**Films that contain fluorine: ionisation energy and electron affinity**

Here 6 films that contain fluorine appear with their ionisation energy and electron affinity, each computed with r2SCAN using the unnamed code. The calculations start from structures already relaxed with PBE.

| crystal | crystal structure | film | ionisation energy (eV) | electron affinity (eV) |
|---|---|---|---|---|
| K2MgMnF6(110) | C2/m | 12.4 Å | 3.962 | 0.878 |
| Na2FeCoF6(110) | C2/m | 8.9 Å | 4.035 | 3.770 |
| Cs3CoF6(110) | Fm-3m | 6.8 Å | 5.168 | 3.896 |
| Au4N3F3(100) | C2 | 13.4 Å | 5.961 | 5.839 |
| PdPtF6(11-20) | R-3 | 10.5 Å | 8.265 | 8.183 |
| CoF3(10-10) | R-3c | 7.4 Å | 8.670 | 7.692 |

K2MgMnF6(110) shows the lowest ionisation energy, 3.962 eV, and CoF3(10-10) the highest, 8.670 eV. Crystals with a higher ionisation energy mostly have a larger electron affinity as well. Compare CoF3(10-10) with PdPtF6(11-20): CoF3(10-10) has the higher ionisation energy (8.670 eV versus 8.265 eV) but the smaller electron affinity (7.692 eV versus 8.183 eV).